# Table of mean nearest-neighbour distance and maximum zone-centre phonon frequency without LO shift: crystals that contain vanadium

Calculated with MACE-MPA-0 in MACE 0.3.16: mean nearest-neighbour distance and maximum zone-centre phonon frequency without LO shift of 10 crystals that contain vanadium. Unlike the other columns, the mean atomic mass needs no calculation. The formula fixes it.

```
crystal             mean nearest-neighbour distance (Å)  max. phonon at Γ, no LO shift (cm⁻¹)  mean atomic mass (u)
VSiO4 (I4_1md)                                   1.7989                                787.98                 23.84
NbVO4 (P-42_1m)                                  1.9888                                780.28                 34.64
HfTi2VO8 (P2)                                    1.8981                                760.64                 37.76
VMnBe (Ama2)                                     2.3394                                609.85                 38.30
La2VAlO6 (P4/mmm)                                2.0694                                619.56                 45.17
Nb2VCN2 (P-6m2)                                  2.1730                                548.91                 46.13
VCo2NiSi2 (P2_1/m)                               2.3107                                388.44                 47.28
Hf2TiVO8 (P-42m)                                 1.9280                                764.75                 48.65
VMoSn2S8 (C2/m)                                  2.4421                                306.93                 53.40
TaVC2 (P-3m1)                                    2.1776                                615.14                 63.98
```

Of all entries, VMoSn2S8 shows the largest mean nearest-neighbour distance (2.4421 Å) and VSiO4 the smallest (1.7989 Å). As a rule, where the mean nearest-neighbour distance is larger, the maximum zone-centre phonon frequency without LO shift is lower. The tendency does not always hold. For NbVO4, the mean nearest-neighbour distance is larger than for HfTi2VO8 (1.9888 Å against 1.8981 Å), and still its maximum zone-centre phonon frequency without LO shift is higher (780.28 cm⁻¹ against 760.64 cm⁻¹).